Calculated maximum gap near the Fermi level and change in volume per atom of point defects in crystals that contain oxygen

Using PBEsol as implemented in VASP 6.6.1, we computed the maximum gap near the Fermi level and change in volume per atom of 9 point defects in crystals that contain oxygen. The table below summarizes these values.

| crystal | crystal structure | defect | max. gap near the Fermi level (eV) | change in volume (%) |
|---|---|---|---|---|
| Mg3CdO4 | P4/mmm | Cl-doped, −1% biaxial strain in the (001) plane, cell of 32 atoms | 0.687 | 9.15 |
| MgZnSn2O6 | R3 | Bi-doped, cell of 40 atoms | 0.990 | 1.47 |
| La2YAlO6 | R-3 | Lu-doped, cell of 40 atoms | 4.290 | -0.54 |
| LaYO3 | P3m1 | 25% Ca | 4.179 | 0.82 |
| Ta2O5 | Pbam | 12.5% W | 2.747 | -0.29 |
| KYSO | Pmm2 | 12.5% Cl | 1.629 | 4.09 |
| BPO4 | I-4 | Sn-doped, cell of 48 atoms | 3.264 | 5.77 |
| Y2Ge2O7 | C2/m | Ca-doped, cell of 33 atoms | 3.933 | 1.04 |
| Mg2ZnO3 | P-3m1 | B-doped, cell of 24 atoms | 2.592 | 6.27 |

In general, the maximum gap near the Fermi level is smaller where the change in volume per atom is larger, although the trend is not strict. The trend does not hold for Sn-doped BPO4 and Bi-doped MgZnSn2O6. Although the change in volume per atom of Sn-doped BPO4, 5.77 %, is larger than that of Bi-doped MgZnSn2O6, 1.47 %, its maximum gap near the Fermi level is larger, at 3.264 eV against 0.990 eV.